The table below lists the calculated density of states near the Fermi level and change in volume per atom of 9 point defects in crystals that contain zirconium. All values were obtained with PBE in VASP.

| crystal | crystal structure | defect | DOS within 0.4 eV of the Fermi level (states/eV per atom) | change in volume (%) |
|---|---|---|---|---|
| Zr | hcp | 2.78% Hf | 1.1 | −0.1 |
| ZrHf7C8 | C2/m | 6.25% N | 0.1 | −0.4 |
| ZrTe | WC type | 25% Ti | 0.4 | −2.6 |
| ZrN | I4/mmm | 12.5% C, −3% biaxial strain in the (001) plane | 0.3 | 0.5 |
| ZrC | rock salt | P-doped, cell of 32 atoms | 0.2 | 2.5 |
| ZrHfAs2 | P-6m2 | 6.25% Sb | 0.4 | 1.5 |
| ZrTa2C3 | P-3m1 | 8.33% B | 0.3 | 0.7 |
| ZrP2 | Pnma | Nb-doped, cell of 24 atoms | 0.2 | −1.4 |
| ZrTiSi2 | P2_1/m | 25% Zn, +1% biaxial strain in the (100) plane | 0.6 | 1.5 |

Of all entries, ZrTe with 25% Ti shows the smallest change in volume per atom, −2.6 %, and P-doped ZrC the largest, 2.5 %. For these crystals, knowing the change in volume per atom says little about the density of states near the Fermi level.